We use ABINIT to calculate, with G0W0@PBE, the band gaps of 12 crystals of space group P3m1. The table collects the results. The calculations start from crystal structures that PBE has already relaxed. We obtain the mean atomic mass from the formula alone, not from the calculations.

| crystal | band gap (eV) | mean atomic mass (u) |
|---|---|---|
| LiAlO2 | 4.171 | 16 |
| LiYSO | 4.023 | 36 |
| LiYSeO | 3.024 | 48 |
| MgSiN2 | 2.809 | 20 |
| ScAlInN3 | 2.719 | 38 |
| ZnSiN2 | 1.552 | 30 |
| LiYTeO | 1.335 | 60 |
| MgZnCdO3 | 1.196 | 42 |
| Zn3Te2Se | 1.047 | 88 |
| Zn3TeSeS | 0.841 | 72 |
| Al2SbP | 0.797 | 52 |
| Cd2HgSeS2 | 0.652 | 95 |

- Crystals with a larger band gap mostly have a lower mean atomic mass.
- The tendency fails for LiYSeO against ZnSiN2: the band gap of LiYSeO is larger (3.024 eV versus 1.552 eV), and still its mean atomic mass is higher (48 u versus 30 u).
- We follow one element down its group in LiYSO 4.023 eV, LiYSeO 3.024 eV, LiYTeO 1.335 eV. The band gap falls at every step.